Here are the band gaps I calculated for 13 crystals of two elements, using mTASK as implemented in VASP. I should add that the structures used here had already been relaxed with r2SCAN+D3(BJ). The mean atomic mass in the table is not a result of the calculations but follows directly from the formula.

| crystal | structure | band gap (eV) | mean atomic mass (u) |
|---|---|---|---|
| SiF4 | C2/c | 12.64 | 20.82 |
| GeF4 | C2/c | 8.79 | 29.72 |
| BSe | R-3m | 2.97 | 44.89 |
| BS | R-3m | 2.94 | 21.44 |
| SnS2 | CdI2 type | 2.47 | 60.94 |
| SnS2 | R-3m | 2.43 | 60.94 |
| BTe | P-3m1 | 2.39 | 69.20 |
| BTe | R-3m | 2.24 | 69.20 |
| NiO2 | P6_3mc | 1.64 | 30.23 |
| HfSe2 | CdI2 type | 1.43 | 112.14 |
| MoS2 | P6_3/mmc | 1.24 | 53.36 |
| MoTe2 | P2_1/m | 0.00 | 117.05 |
| NiSe2 | P6_3mc | 0.00 | 72.21 |

Stepping down the group for the one element that changes does not move the band gap consistently either way, as the series BS 2.94 eV, BSe 2.97 eV, BTe (R-3m) 2.24 eV shows. The band gap tends to move opposite to the mean atomic mass, in the sense that crystals whose mean atomic mass is higher mostly have a smaller band gap. An example that does not follow the pattern is SnS2 (CdI2 type), whose mean atomic mass of 60.94 u exceeds the 30.23 u of NiO2, while the band gap of SnS2 (CdI2 type) (2.47 eV) is larger than that of NiO2 (1.64 eV). With a mean atomic mass of 29.72 u, GeF4 is almost level with NiO2 at 30.23 u, but the band gap is 8.79 eV for GeF4 and 1.64 eV for NiO2.